We calculated the formation energy, volume per atom and density of 7 crystals that contain indium. The method was PBEsol, and the program was VASP 6.6.1. The mean atomic mass is not a calculated result. It follows directly from the chemical formula. These calculations say nothing about whether all the crystals can be made. A few of them exist only on paper.

| crystal | structure | formation energy (eV/atom) | volume per atom (Å³) | density (g/cm³) | mean atomic mass (u) |
|---|---|---|---|---|---|
| In3CuSb2S2 | P-4m2 | -0.20 | 27.10 | 5.482 | 89.5 |
| MgGa2In2CdO8 | Cm | -1.84 | 12.26 | 6.130 | 45.3 |
| LaIn2BiO6 | P-3m1 | -2.01 | 15.33 | 7.296 | 67.4 |
| LiMn6In3Sb3 | P-6m2 | 0.03 | 16.80 | 7.955 | 80.5 |
| In2Co | I4/mcm | -0.02 | 18.26 | 8.748 | 96.2 |
| Nb6InPt | P-4m2 | -0.23 | 17.49 | 10.296 | 108.4 |
| InAu3Bi | P2/m | -0.06 | 22.31 | 13.616 | 182.9 |

Sorting by mean atomic mass roughly sorts the crystals by volume per atom as well. Where the mean atomic mass is higher, the volume per atom is usually larger. An example against the trend is Nb6InPt. Its mean atomic mass of 108.4 u exceeds the 89.5 u of In3CuSb2S2. Its volume per atom of 17.49 Å³ is nonetheless smaller than that of In3CuSb2S2, which is 27.10 Å³.